### Calculated work function and density of states near the Fermi level for films that contain silicon

The table below covers 15 films that contain silicon. Its columns give the work function and density of states near the Fermi level. None of these values was measured. They come from PBE+rVV10L calculations in VASP. The geometry of each crystal was relaxed earlier, using PBE.

```
crystal          crystal structure                     film  work function (eV)  DOS within 0.2 eV of the Fermi level (states/eV per atom)
PdPtSi2(100)                Pmn2_1                    7.1 Å                4.85                                                      0.393
Ca4CdAgSi2(010)                  –   8 Å, Cd at the surface                3.01                                                      0.627
SiSn(100)                        –  11 Å, Si at the surface                4.36                                                      0.431
TiSi2(001)                    Fddd                    6.4 Å                3.87                                                      0.926
SrSi(001)                     Cmcm                   16.2 Å                2.85                                                      0.288
TiNiSi(100)                   Pnma                   12.3 Å                4.77                                                      0.607
ZrTiMo2Si4(100)                  –   8 Å, Zr at the surface                3.92                                                      0.628
Ca4AgAuSi2(010)                  –   8 Å, Au at the surface                2.98                                                      0.508
NiMoSi(110)           half-Heusler                    9.9 Å                4.85                                                      1.081
Pt4SiGe(010)                  C2/m                    8.0 Å                5.10                                                      0.529
TiMoSi2(100)                     –   8 Å, Ti at the surface                4.38                                                      0.738
TiTaMo2Si4(100)                  –   8 Å, Ta at the surface                4.55                                                      0.599
Ca4AgHgSi2(010)                  –   8 Å, Hg at the surface                3.06                                                      0.640
Ca2AgSi(010)                     –   8 Å, Ag at the surface                3.05                                                      0.602
TiVSi3Ge(100)                   C2                    8.3 Å                4.37                                                      0.652
```

In this table, the density of states near the Fermi level and the work function show no clear relation.